### Crystals of space group P4/mmm that contain selenium: density and lattice parameter a

We calculated the density and lattice parameter a of 9 crystals of space group P4/mmm that contain selenium with TPSS, using VASP, and the results are listed below. The mean atomic mass in the table is not a calculated result. It follows directly from the formula.

```
crystal     mean atomic mass (u)  density (g/cm³)  a (Å)
Al2TeSe                    65.13              5.2   3.45
Ga2TeSe                    86.50              6.3   3.49
In2TeSe                   109.05              6.9   3.68
Ge2SeS                     64.07              5.1   3.89
Cd2SeS                     83.96              6.3   3.96
Sn2SeS                     87.11              5.5   4.19
Pb2SeS                    131.36              7.7   4.31
SnPbSe2                   120.96              7.0   4.33
Pb6TeSe2S3                135.41              7.7   4.35
```

If you compare pairs of crystals, the one with the higher mean atomic mass mostly also has the larger lattice parameter a. An example that breaks the pattern: Ga2TeSe (mean atomic mass 86.50 u, lattice parameter a 3.49 Å) and Ge2SeS (mean atomic mass 64.07 u, lattice parameter a 3.89 Å). Although the mean atomic mass of Ga2TeSe is higher, its lattice parameter a is smaller. A further counterexample: In2TeSe has a higher mean atomic mass than Cd2SeS (109.05 u and 83.96 u), yet the lattice parameter a of In2TeSe is smaller, at 3.68 Å against 3.96 Å for Cd2SeS. The lattice parameter a ranges from 3.45 Å for Al2TeSe up to 4.35 Å for Pb6TeSe2S3. The mean lattice parameter a is 4.33 Å for the 3 crystals that contain lead and 3.78 Å for all others.